**Crystals of three elements: calculated minimum direct gaps**

I ran optB88-vdW calculations in CP2K for 20 crystals of three elements, and the table gives the minimum direct gaps that came out of them. For the structures themselves I relied on a prior relaxation with r2SCAN. Unlike the other columns, the mean atomic mass follows from the formula alone.

```json
[
  {"crystal": "CsMgCl3", "structure": "P6_3/mmc", "mean atomic mass (u)": 52.71, "minimum direct gap (eV)": 5.2},
  {"crystal": "Mg4Ta2O9", "structure": "P-3c1", "mean atomic mass (u)": 40.21, "minimum direct gap (eV)": 4.4},
  {"crystal": "HfSiO4", "structure": "Fmmm", "mean atomic mass (u)": 45.10, "minimum direct gap (eV)": 4.1},
  {"crystal": "NaAlO2", "structure": "P4_12_12", "mean atomic mass (u)": 20.49, "minimum direct gap (eV)": 3.8},
  {"crystal": "NbInO4", "structure": "C2/m", "mean atomic mass (u)": 45.29, "minimum direct gap (eV)": 3.8},
  {"crystal": "NaReO4", "structure": "I4_1/a", "mean atomic mass (u)": 45.53, "minimum direct gap (eV)": 3.6},
  {"crystal": "CsMgI3", "structure": "P6_3/mmc", "mean atomic mass (u)": 107.58, "minimum direct gap (eV)": 3.3},
  {"crystal": "NaSbO3", "structure": "R-3", "mean atomic mass (u)": 38.55, "minimum direct gap (eV)": 3.1},
  {"crystal": "NaLiO2", "structure": "P6_3/mmc", "mean atomic mass (u)": 15.48, "minimum direct gap (eV)": 2.5},
  {"crystal": "Al3InN4", "structure": "Cm", "mean atomic mass (u)": 31.47, "minimum direct gap (eV)": 2.4},
  {"crystal": "Au3PS3", "structure": "R3c", "mean atomic mass (u)": 102.58, "minimum direct gap (eV)": 1.8},
  {"crystal": "Ag3PS3", "structure": "R3c", "mean atomic mass (u)": 64.39, "minimum direct gap (eV)": 1.7},
  {"crystal": "Cu3PS3", "structure": "R3c", "mean atomic mass (u)": 45.40, "minimum direct gap (eV)": 1.7},
  {"crystal": "CdZnS2", "structure": "Pmn2_1", "mean atomic mass (u)": 60.48, "minimum direct gap (eV)": 1.4},
  {"crystal": "Au3AsSe3", "structure": "R3c", "mean atomic mass (u)": 128.96, "minimum direct gap (eV)": 1.3},
  {"crystal": "Ag3AsSe3", "structure": "R3c", "mean atomic mass (u)": 90.78, "minimum direct gap (eV)": 1.2},
  {"crystal": "Na2PdC2", "structure": "P-3m1", "mean atomic mass (u)": 35.28, "minimum direct gap (eV)": 0.9},
  {"crystal": "Li9Bi2Sb", "structure": "Immm", "mean atomic mass (u)": 50.18, "minimum direct gap (eV)": 0.7},
  {"crystal": "Si3Ge4Sn", "structure": "Pmm2", "mean atomic mass (u)": 61.69, "minimum direct gap (eV)": 0.5},
  {"crystal": "Sc3AlN4", "structure": "P2_1/m", "mean atomic mass (u)": 27.23, "minimum direct gap (eV)": 0.3}
]
```

Of all the crystals here, CsMgCl3 has the largest minimum direct gap (5.2 eV), while Sc3AlN4 has the smallest (0.3 eV). If I sort the crystals by minimum direct gap, the mean atomic masses show no clear pattern along the list. If I take the 3 crystals that contain magnesium, their minimum direct gaps average 4.3 eV. For the rest of the table the average is 2.0 eV.